Here are the calculated electron affinity and surface energy for 11 films with (001) faces that contain oxygen, obtained with LDA in SIESTA.

<table>
<tr><th>crystal</th><th>crystal structure</th><th>film</th><th>electron affinity (eV)</th><th>surface energy (J/m²)</th></tr>
<tr><td>SnO2(001)</td><td>Pbcn</td><td>7.9 Å</td><td>6.9</td><td>1.86</td></tr>
<tr><td>TaNO(001)</td><td>P2_1/c</td><td>5.1 Å</td><td>5.2</td><td>2.06</td></tr>
<tr><td>MgGeO3(001)</td><td>Pnma</td><td>7.4 Å</td><td>5.2</td><td>1.69</td></tr>
<tr><td>TiO2(001)</td><td>Pbcn</td><td>9.8 Å</td><td>4.7</td><td>1.52</td></tr>
<tr><td>SiO2(001)</td><td>rutile</td><td>8.1 Å</td><td>4.5</td><td>3.30</td></tr>
<tr><td>NbInO4(001)</td><td>P2/c</td><td>10.3 Å</td><td>4.4</td><td>1.59</td></tr>
<tr><td>ZrTiO4(001)</td><td>I4_1/a</td><td>5.2 Å</td><td>4.3</td><td>1.40</td></tr>
<tr><td>HfSO(001)</td><td>P2_13</td><td>5.6 Å</td><td>3.4</td><td>1.64</td></tr>
<tr><td>SrWO4(001)</td><td>I4_1/a</td><td>8.9 Å</td><td>3.0</td><td>0.68</td></tr>
<tr><td>CaSO4(001)</td><td>Cmcm</td><td>10.5 Å</td><td>1.4</td><td>0.57</td></tr>
<tr><td>MgO(001)</td><td>rock salt</td><td>8.4 Å</td><td>1.4</td><td>1.27</td></tr>
</table>

Crystals with a higher surface energy mostly have a larger electron affinity as well, though not without exceptions. Not every pair follows the tendency. SiO2(001) has a higher surface energy than MgGeO3(001) (3.30 J/m² against 1.69 J/m²), yet its electron affinity of 4.5 eV is smaller than the 5.2 eV of MgGeO3(001).